Calculated maximum atomic spin moment and maximum gap near the Fermi level of point defects in crystals that contain lithium

This table holds calculated values for 6 point defects in crystals that contain lithium. It gives their maximum atomic spin moment and maximum gap near the Fermi level. AM05 in SIESTA 5.4.2 was used. The structures come from an earlier relaxation with r2SCAN.

```
crystal	crystal structure	defect	max. spin moment of an atom (μB)	max. gap near the Fermi level (eV)
Li2TiO3	C2/c	Li-on-Ti antisite, cell of 36 atoms	0.602	2.361
BaLiF3	cubic perovskite	Ba vacancy, cell of 39 atoms	0.092	7.135
LiTaO3	R3c	Ba-doped, cell of 40 atoms	0.551	2.561
LiGa2AgTe4	I-4	Mn-doped, cell of 32 atoms	4.062	0.859
LiNbO3	R3c	Li vacancy, cell of 39 atoms	0.117	3.238
Li2PNO2	Cmc2_1	12.5% C	0.653	4.324
```

The largest value of the maximum gap near the Fermi level is 7.135 eV, for the Ba vacancy in BaLiF3. The smallest is 0.859 eV, for Mn-doped LiGa2AgTe4. Crystals with a larger maximum atomic spin moment mostly have a smaller maximum gap near the Fermi level. One exception is Li2PNO2 with 12.5% C. It has a larger maximum atomic spin moment than Ba-doped LiTaO3 (0.653 μB against 0.551 μB), but a larger maximum gap near the Fermi level (4.324 eV against 2.561 eV).